**Volume per atom and bulk modulus of crystals that contain phosphorus**

This table gives volume per atom and bulk modulus for 13 crystals that contain phosphorus. Calculations done in UPET 0.3.1 at the PET-OMat-S level.

\begin{tabular}{lrrr}
\hline
crystal & structure & volume per atom (Å³) & bulk modulus (GPa) \\
\hline
AlGaSbP & Pmm2 & 25.212 & 59 \\
CaCdPCl & Pmm2 & 24.301 & 39 \\
RbTi2PC & P4mm & 23.699 & 48 \\
Zn2Ge2SbP3 & C2 & 22.507 & 63 \\
Al5GaAs3P3 & Pmm2 & 22.170 & 73 \\
Ga5AsP4 & R3m & 21.428 & 72 \\
Ca3Ag3As2P & P-62c & 21.314 & 61 \\
AlSb2P3 & P-3m1 & 20.317 & 82 \\
Ta2WMoP4 & Pm & 15.465 & 176 \\
AlB3P4 & Amm2 & 14.014 & 123 \\
Li2MnCoP2 & P-4m2 & 13.430 & 72 \\
Al2Ga2PN3 & Fmm2 & 13.215 & 139 \\
Li2TaPO6 & R-3 & 9.117 & 181 \\
\hline
\end{tabular}

Trend: higher bulk modulus, smaller volume per atom. It holds for most rows, not all. Not all pairs follow. For AlSb2P3, bulk modulus is 82 GPa and volume per atom is 20.317 Å³. For Li2MnCoP2, bulk modulus is 72 GPa and volume per atom is 13.430 Å³. So the higher bulk modulus comes with the larger volume per atom here. A further exception is Al5GaAs3P3 versus Ca3Ag3As2P. Al5GaAs3P3 has bulk modulus 73 GPa and volume per atom 22.170 Å³. Ca3Ag3As2P has bulk modulus 61 GPa and volume per atom 21.314 Å³. The higher bulk modulus goes with the larger volume per atom here too. Split the table. The 3 crystals that contain antimony have a mean volume per atom of 22.679 Å³. The remaining ones have 17.815 Å³.